Below you'll find the elastic constant C11, Young's modulus and basal-plane Drude plasma energy of 10 crystals that contain hafnium. Everything was calculated in the unnamed code at the PBEsol level.

| crystal | structure | C11 (GPa) | Young's modulus (GPa) | basal-plane Drude plasma energy (eV) |
|---|---|---|---|---|
| ScHfAl | P4/nmm | 100 | 62.7 | 2.9 |
| HfTiN2 | P-6m2 | 541 | 399.1 | 3.4 |
| HfNb2C3 | P-3m1 | 562 | 511.5 | 5.6 |
| HfTi2C3 | I4/mmm | 499 | 447.7 | 2.8 |
| Hf2TiC3 | P-3m1 | 493 | 446.2 | 3.5 |
| Hf2C | CdI2 type | 324 | 178.7 | 4.3 |
| YHfN2 | R-3m | 434 | 397.1 | 6.2 |
| ZrHf2C2N | P3m1 | 510 | 466.1 | 5.8 |
| HfTaV2Ge2 | P4mm | 232 | 172.4 | 3.9 |
| HfTaCu2 | P-6m2 | 187 | 105.5 | 4.6 |

Of all the crystals listed, YHfN2 comes out with the highest basal-plane Drude plasma energy, 6.2 eV, while HfTi2C3 has the lowest, 2.8 eV. Between basal-plane Drude plasma energy and Young's modulus there's no clear relation in this table. If you split off the 3 crystals that contain titanium, their average basal-plane Drude plasma energy is 3.2 eV, compared with 4.8 eV for the others.